Listed here are 9 crystals that contain sulfur with their bulk modulus, Debye temperature, density and Young's modulus. All values were calculated with LDA in SIESTA 5.4.2.

| crystal | bulk modulus (GPa) | elastic Debye temperature (K) | density (g/cm³) | Young's modulus (GPa) |
|---|---|---|---|---|
| Ge3SeS2 (P-3m1) | 73.92 | 397 | 5.007 | 129.5 |
| CdHgSeS (I-4m2) | 61.73 | 161 | 6.660 | 37.7 |
| Hg2TeS (P3m1) | 57.31 | 127 | 8.030 | 30.2 |
| GeS (rock salt) | 76.05 | 436 | 4.566 | 137.3 |
| ZnCuS2 (P-4m2) | 91.59 | 293 | 4.510 | 64.5 |
| Hg3SeS2 (P3m1) | 66.99 | 133 | 7.942 | 30.9 |
| Sr3PbS4 (Pm-3m) | 60.65 | 303 | 4.807 | 88.7 |
| NbS (I4_1md) | 209.39 | 531 | 6.931 | 275.9 |
| InS (Pnnm) | 44.07 | 237 | 5.504 | 56.8 |

At 531 K, the Debye temperature of NbS is the highest in the table, while Hg2TeS has the lowest, 127 K. Ordering by Debye temperature reproduces the ordering by Young's modulus exactly. The 3 crystals that contain mercury have a mean Debye temperature of 140 K, while the others average 366 K.